# Computed band gap, density, volume per atom and effective hole mass of crystals that contain titanium

For 15 crystals that contain titanium, r2SCAN calculations in the unnamed code yield the band gap, density, volume per atom and effective hole mass shown in the table.

```
crystal         structure  band gap (eV)  density (g/cm³)  volume per atom (Å³)  hole mass (mₑ)
ZrTiSe4              Pmmn           0.34             4.72                 26.68            0.25
Ba2HfTiS6           Fm-3m           0.31             4.88                 23.61            0.58
ZrTiS4               Pmmn           0.82             3.15                 23.46            0.40
TiPtSn       half-Heusler           0.98            10.14                 19.75            0.70
TiSiS4           I4_1/amd           1.00             2.92                 19.33            0.98
HfTiPb2N4          Pmc2_1           2.29             8.51                 16.99            0.64
Sr6TiO8             Fm-3m           3.73             4.63                 16.79            1.36
CaTi2PbSeO5          Amm2           1.45             5.37                 15.53            0.62
TiMnIrGe            F-43m           0.47            11.48                 13.29            0.34
SrTiO3           P6_3/mmc           2.24             4.94                 12.33            1.51
Ti2Sn3O10        P4_2/mnm           2.26             5.93                 11.42            1.57
BaTiAl2O6             R32           1.89             5.16                 10.78            1.02
Mg2TiSnO6              R3           3.73             4.80                 10.77            1.68
TiNi4SiO8           F-43m           2.28             5.31                  9.79            1.49
Mg2TiGeO6            C2/m           2.68             4.68                  9.41            1.01
```

The effective hole mass and the band gap mostly increase together across the table. One exception is SrTiO3 compared with Mg2TiGeO6. Its effective hole mass is larger (1.51 mₑ against 1.01 mₑ), while its band gap is smaller (2.24 eV against 2.68 eV). Mg2TiSnO6 has the largest effective hole mass in the table, at 1.68 mₑ, and ZrTiSe4 the smallest, at 0.25 mₑ. The mean effective hole mass is 1.28 mₑ over the 8 crystals that contain oxygen and 0.56 mₑ over the others.